The values in the table are not measured but calculated: minimum direct gaps for 20 crystals of two elements, obtained with G0W0@PBEsol in VASP. A relaxation with PBE preceded these calculations and provided the crystal structures. The mean atomic mass in the table is simply derived from the formula of each crystal.

<table>
<tr><th>crystal</th><th>structure</th><th>mean atomic mass (u)</th><th>minimum direct gap (eV)</th></tr>
<tr><td>Si7Ge</td><td>P-43m</td><td>33.7</td><td>0.879</td></tr>
<tr><td>TiO2</td><td>rutile</td><td>26.6</td><td>3.262</td></tr>
<tr><td>SnC7</td><td>P-43m</td><td>25.3</td><td>2.387</td></tr>
<tr><td>HfO2</td><td>P4_2/mnm</td><td>70.2</td><td>5.567</td></tr>
<tr><td>Li3As</td><td>P6_3/mmc</td><td>23.9</td><td>2.561</td></tr>
<tr><td>SiGe2</td><td>C2/m</td><td>57.8</td><td>1.423</td></tr>
<tr><td>SnO2</td><td>P4_2/mnm</td><td>50.2</td><td>1.929</td></tr>
<tr><td>SiGe</td><td>Cm</td><td>50.4</td><td>1.440</td></tr>
<tr><td>CaF2</td><td>rutile</td><td>26.0</td><td>10.322</td></tr>
<tr><td>BP</td><td>zinc blende</td><td>20.9</td><td>4.289</td></tr>
<tr><td>SrH2</td><td>fluorite</td><td>29.9</td><td>4.846</td></tr>
<tr><td>FeAs2</td><td>Pnnm</td><td>68.6</td><td>0.642</td></tr>
<tr><td>BAs</td><td>zinc blende</td><td>42.9</td><td>4.080</td></tr>
<tr><td>WO3</td><td>P4/nmm</td><td>58.0</td><td>1.218</td></tr>
<tr><td>BeF2</td><td>P3_121</td><td>15.7</td><td>13.024</td></tr>
<tr><td>SiO2</td><td>rutile</td><td>20.0</td><td>7.795</td></tr>
<tr><td>AlAs</td><td>zinc blende</td><td>51.0</td><td>2.659</td></tr>
<tr><td>Al2O3</td><td>R-3</td><td>20.4</td><td>8.349</td></tr>
<tr><td>MgO</td><td>rock salt</td><td>20.2</td><td>6.867</td></tr>
<tr><td>Si3Ge</td><td>R3m</td><td>39.2</td><td>1.633</td></tr>
</table>

Here the minimum direct gap and the mean atomic mass tend to move in opposite directions. Check HfO2 and Si7Ge for yourself. HfO2 has the larger minimum direct gap (5.567 eV, against 0.879 eV for Si7Ge), yet its mean atomic mass (70.2 u) is higher than that of Si7Ge (33.7 u). The minimum direct gap ranges from 0.642 eV for FeAs2 up to 13.024 eV for BeF2. A mean minimum direct gap of 1.344 eV is found for the 4 crystals that contain germanium, and one of 4.987 eV for the rest.